# Results for crystals of space group Pm-3m that contain nitrogen: lattice parameter a and minimum optical phonon frequency

The table below lists the lattice parameter a and minimum optical phonon frequency of 10 crystals of space group Pm-3m that contain nitrogen. All values were calculated with r2SCAN in VASP.

| crystal | a (Å) | min. optical phonon at Γ (cm⁻¹) |
|---|---|---|
| La3InN | 5.136 | 82 |
| Lu3InN | 4.669 | 112 |
| Y3InN | 4.809 | 115 |
| Ti3AlN | 4.116 | 145 |
| HfIn3N4 | 4.673 | 101 |
| Ca3BiN | 4.895 | 101 |
| Sr3BiN | 5.230 | 72 |
| Ca3AsN | 4.750 | 96 |
| Sr3SbN | 5.195 | 78 |
| Ba3SbN | 5.511 | −156 |

At 145 cm⁻¹, the minimum optical phonon frequency of Ti3AlN is the highest in this set, while Ba3SbN has the lowest minimum optical phonon frequency, −156 cm⁻¹. In this table, a larger lattice parameter a mostly goes along with a lower minimum optical phonon frequency. HfIn3N4 and Y3InN are one counterexample. The lattice parameter a of Y3InN (4.809 Å) is larger than that of HfIn3N4 (4.673 Å), but the minimum optical phonon frequency of Y3InN (115 cm⁻¹) is higher than that of HfIn3N4 (101 cm⁻¹).

Negative entries in the phonon frequency table represent imaginary frequencies. Where such a value appears, the structure is not stable in the form given.